The table lists the shear modulus, longitudinal speed of sound and elastic constant C33 of 15 crystals of space group R32, calculated with PET-MAD-S 1.6 in UPET 0.3.1.

<table>
<tr><th>crystal</th><th>shear modulus (GPa)</th><th>longitudinal speed of sound (km/s)</th><th>C33 (GPa)</th></tr>
<tr><td>TaV2N3</td><td>244</td><td>8.1</td><td>798.26</td></tr>
<tr><td>Ta2VN3</td><td>216</td><td>7.1</td><td>764.96</td></tr>
<tr><td>TaNb2N3</td><td>210</td><td>7.2</td><td>656.32</td></tr>
<tr><td>VW2N3</td><td>150</td><td>6.3</td><td>655.01</td></tr>
<tr><td>TiNb5N6</td><td>189</td><td>7.9</td><td>588.74</td></tr>
<tr><td>HfNb5N6</td><td>181</td><td>7.1</td><td>560.17</td></tr>
<tr><td>TaMo2N3</td><td>118</td><td>6.0</td><td>461.46</td></tr>
<tr><td>InPd5</td><td>40</td><td>4.2</td><td>233.88</td></tr>
<tr><td>AlInS3</td><td>40</td><td>6.0</td><td>145.97</td></tr>
<tr><td>Si5Sn</td><td>15</td><td>4.6</td><td>140.02</td></tr>
<tr><td>GaInS3</td><td>26</td><td>5.2</td><td>135.84</td></tr>
<tr><td>InAu5</td><td>19</td><td>2.8</td><td>129.06</td></tr>
<tr><td>InAg5</td><td>27</td><td>3.4</td><td>126.33</td></tr>
<tr><td>In4Se3S3</td><td>22</td><td>4.3</td><td>103.83</td></tr>
<tr><td>Ca3BBr3N2</td><td>13</td><td>3.5</td><td>31.98</td></tr>
</table>

In most pairs of crystals, the one with the higher elastic constant C33 also has the higher shear modulus. Compare Si5Sn with InAg5: Si5Sn has the higher elastic constant C33 (140.02 GPa versus 126.33 GPa) but the lower shear modulus (15 GPa versus 27 GPa). We split the table: the 8 crystals that contain nitrogen average 165 GPa in shear modulus, the others 27 GPa.